# Maximum atomic spin moment and density of states near the Fermi level of point defects in crystals that contain oxygen

The table gives calculated values of the maximum atomic spin moment and density of states near the Fermi level for 11 point defects in crystals that contain oxygen. The calculations were done in the unnamed code with PBEsol.

| crystal | crystal structure | defect | max. spin moment of an atom (μB) | DOS within 0.4 eV of the Fermi level (states/eV per atom) |
|---|---|---|---|---|
| Ti2MnFeO6 | R3 | Fe interstitial, cell of 41 atoms | 3.717 | 0.386 |
| Fe2O3 | R-3c | 16.7% F | 3.408 | 0.680 |
| TiFeO3 | R-3 | Fe interstitial, cell of 41 atoms | 3.218 | 0.386 |
| KLaTaFeO6 | P4mm | 16.7% N | 2.492 | 0.256 |
| VCrO3 | R3c | V vacancy, cell of 39 atoms | 2.103 | 0.447 |
| NbVO4 | Imm2 | O vacancy (next to 1 Nb and 2 V), cell of 23 atoms | 1.166 | 0.333 |
| VO2 | rutile | far pair of S dopants, cell of 24 atoms | 1.014 | 0.471 |
| CdNi2O4 | I4_1/a | Al-doped, cell of 28 atoms | 0.866 | 0.430 |
| Ba2ZrRuO6 | P4/mmm | Cs-doped, cell of 40 atoms | 0.436 | 0.419 |
| CaIrO3 | Cmcm | F-doped, cell of 30 atoms | 0.124 | 0.467 |
| RuBi6O12 | R-3 | Bi vacancy, cell of 37 atoms | 0.000 | 0.289 |

The maximum atomic spin moment ranges from 0.000 μB for the Bi vacancy in RuBi6O12 up to 3.717 μB for the Fe interstitial in Ti2MnFeO6. For this set of crystals, the maximum atomic spin moment does not follow the density of states near the Fermi level in any obvious way.